### Results for crystals of space group Cmm2 that contain molybdenum: mean nearest-neighbour distance and density

Calculations with PET-OMat-S in UPET were carried out for 12 crystals of space group Cmm2 that contain molybdenum, and the resulting mean nearest-neighbour distance and density are collected below. The column of mean atomic mass is derived from the chemical formula alone.

```
crystal,mean nearest-neighbour distance (Å),density (g/cm³),mean atomic mass (u)
IrRu2MoO8,1.97,7.77,51.53
Ta2WMoSi8,2.64,8.45,72.20
Ta2NbWMo2,2.78,13.55,138.42
NbWMo2,2.73,11.83,117.16
TaW2Mo,2.74,16.20,161.15
Nb2WMo3,2.74,10.94,109.58
Nb2MoO8,1.86,4.24,37.25
Ta2MoO8,1.89,6.25,53.26
TiTa3Mo4,2.72,12.07,121.81
V2MoO8,1.74,3.53,29.62
WMoO6,1.81,5.43,46.97
W3Mo5,2.74,13.43,128.91
```

At the ends of the range of the mean nearest-neighbour distance stand Ta2NbWMo2 (2.78 Å) and V2MoO8 (1.74 Å). A general tendency is seen: as the mean nearest-neighbour distance becomes larger, the density mostly becomes higher too.

The tendency does not hold for Nb2WMo3 compared with TiTa3Mo4. With mean nearest-neighbour distance values of 2.74 Å and 2.72 Å, their densities are 10.94 g/cm³ and 12.07 g/cm³, so the density of Nb2WMo3 is lower. With one element moved down its group and the rest kept, the mean nearest-neighbour distance grows step by step (V2MoO8 1.74 Å, Nb2MoO8 1.86 Å, Ta2MoO8 1.89 Å).